The table below lists the Poisson's ratio, shear modulus and volume per atom of 11 crystals of space group Imm2. I calculated all values with PET-OMat-S in UPET.

```
crystal    Poisson's ratio  shear modulus (GPa)  volume per atom (Å³)
Ga3Sb2P              0.235                   33                  26.7
Hg5TeSe3S            0.342                   14                  31.2
Al3Sb2P              0.258                   33                  26.7
Cd3Te2Se             0.332                   14                  34.1
SrEuSiGe3            0.298                   22                  24.3
Co3Re                0.298                  111                  11.7
Ga2BSb2As            0.258                   35                  23.8
In2BSb3              0.272                   26                  29.4
TiTa3NbC5            0.255                  175                  11.1
Al3As2P              0.258                   42                  22.6
In3Sb2P              0.282                   22                  32.9
```

The Poisson's ratio ranges from 0.235 for Ga3Sb2P up to 0.342 for Hg5TeSe3S. The Poisson's ratio and the shear modulus tend to move in opposite directions: where the Poisson's ratio is higher, the shear modulus is mostly lower. One counterexample is Co3Re compared with Ga3Sb2P. Its Poisson's ratio is higher (0.298 versus 0.235), while its shear modulus is higher (111 GPa versus 33 GPa). Split into two groups, the table gives a mean Poisson's ratio of 0.261 for the 5 crystals that contain antimony and 0.297 for all others.

Whether all of these crystals can be made is not something these calculations show, and some exist only on paper.